Calculations with PBEsol, run in Quantum ESPRESSO, provide the formation energies of the 10 crystals of space group Pmm2 below. The calculations do not produce the mean atomic mass. The formula alone determines it.

| crystal | formation energy (eV/atom) | mean atomic mass (u) |
|---|---|---|
| Ni2AgAu | 0.25 | 105.56 |
| Cs3Rb3Au2Ge8 | −0.27 | 101.88 |
| Si3Ge4Pb | 0.13 | 72.75 |
| Ga3As2P | −0.34 | 65.00 |
| MgNiPI | −0.26 | 60.22 |
| Co4Ni5Cu3 | 0.09 | 59.99 |
| NiPdSi2 | −0.53 | 55.32 |
| Al6CoNi3Rh2 | −0.76 | 50.23 |
| Zr2HfSiO8 | −3.06 | 43.08 |
| YAl2GaN4 | −1.02 | 33.58 |

The table places Ni2AgAu at the top in formation energy with 0.25 eV/atom and Zr2HfSiO8 at the bottom with −3.06 eV/atom. As a rule, the formation energy is higher where the mean atomic mass is higher, with some exceptions. Cs3Rb3Au2Ge8 runs against this trend. Its mean atomic mass is higher than that of Co4Ni5Cu3 (101.88 u against 59.99 u), yet its formation energy is lower (−0.27 eV/atom against 0.09 eV/atom). A mean formation energy of −1.15 eV/atom holds for the 3 crystals that contain silicon, against −0.33 eV/atom for the rest.